### Point defects in crystals that contain arsenic: calculated maximum shift of a host atom, defect formation energy and outward shift of the neighbours

The table below lists the maximum shift of a host atom, defect formation energy and outward shift of the neighbours of 6 point defects in crystals that contain arsenic, calculated with PBEsol in Quantum ESPRESSO.

| crystal | crystal structure | defect | max. shift of a host atom (Å) | defect formation energy (eV) | mean outward shift of neighbours (Å) |
|---|---|---|---|---|---|
| Na2Mn2SbAs | P4mm | Mn vacancy, cell of 23 atoms | 0.16 | 0.955 | -0.03 |
| Ga2In3As2P3 | R3m | As vacancy (next to 1 Ga and 3 In), cell of 29 atoms | 0.49 | 1.893 | -0.29 |
| In5Sb2As3 | R3m | As-on-Sb antisite (site 1 of 2), cell of 30 atoms | 0.14 | -0.331 | -0.14 |
| BaSrNiAsO6 | F-43m | Ba vacancy, cell of 39 atoms | 0.10 | 8.839 | 0.05 |
| Al3As2P | P3m1 | P-on-Al antisite (next to 1 As and 3 P), +1.2% biaxial strain in the (0001) plane, cell of 24 atoms | 0.08 | 2.570 | -0.01 |
| Al2SbAs | R3m | Sb vacancy, cell of 27 atoms | 0.63 | 2.856 | -0.31 |

The data indicate an inverse tendency: where the outward shift of the neighbours is larger, the maximum shift of a host atom is mostly smaller. One departure from the trend involves the Mn vacancy in Na2Mn2SbAs and the As-on-Sb antisite in In5Sb2As3: the Mn vacancy in Na2Mn2SbAs has the larger outward shift of the neighbours of the two (-0.03 Å versus -0.14 Å) but the larger maximum shift of a host atom (0.16 Å versus 0.14 Å). The largest outward shift of the neighbours in the table is that of the Ba vacancy in BaSrNiAsO6, at 0.05 Å, whereas the Sb vacancy in Al2SbAs, at -0.31 Å, has the smallest.

The energies of the neutral defects studied here correspond to the exchange of atoms with the pure elements.